# Survey of point defects in crystals that contain hafnium: defect formation energy, outward shift of the neighbours and maximum shift of a host atom

Below are 10 point defects in crystals that contain hafnium with their defect formation energy, outward shift of the neighbours and maximum shift of a host atom. Every value comes from a MACE-MPA-0 calculation in MACE 0.3.16.

```
crystal    crystal structure                                                                                defect  defect formation energy (eV)  mean outward shift of neighbours (Å)  max. shift of a host atom (Å)
ZrHfCN                Pmn2_1                                                   Zr-on-Hf antisite, cell of 32 atoms                           0.2                                  0.02                          0.024
BaHfCCl                  R3m                                                          Cl vacancy, cell of 27 atoms                           3.9                                  0.00                          0.038
HfTiCN                   R3m                                                   Hf-on-Ti antisite, cell of 28 atoms                          −0.2                                  0.04                          0.045
Zr2Hf2N3                 R3m  N vacancy (next to 6 Zr), −0.8% biaxial strain in the (0001) plane, cell of 27 atoms                           3.4                                  0.02                          0.049
Zr2Hf3N5                R-3m                                            N vacancy (next to 6 Hf), cell of 29 atoms                           3.3                                  0.04                          0.050
ZrHfN2                 P-3m1                                            N vacancy (next to 6 Zr), cell of 35 atoms                           2.9                                  0.04                          0.055
HfSi2GeO8               Pmm2                                     Ge-on-Si antisite (site 2 of 4), cell of 24 atoms                           3.1                                  0.07                          0.100
HfTaC2                  R-3m                                                          Ta vacancy, cell of 27 atoms                           5.8                                  0.10                          0.105
HfTi4N5                 I4/m                                                          Ti vacancy, cell of 29 atoms                           3.0                                  0.07                          0.112
HfO2                  Pca2_1                                                          Hf vacancy, cell of 23 atoms                           4.8                                  0.24                          0.704
```

As a rule, though not without exceptions, a larger maximum shift of a host atom goes with a larger outward shift of the neighbours in this table. Compare the Cl vacancy in BaHfCCl with the Zr-on-Hf antisite in ZrHfCN: a larger maximum shift of a host atom for the Cl vacancy in BaHfCCl (0.038 Å against 0.024 Å) comes with a smaller outward shift of the neighbours (0.00 Å against 0.02 Å). The defects are neutral, and their energies refer to atoms exchanged with the pure elements.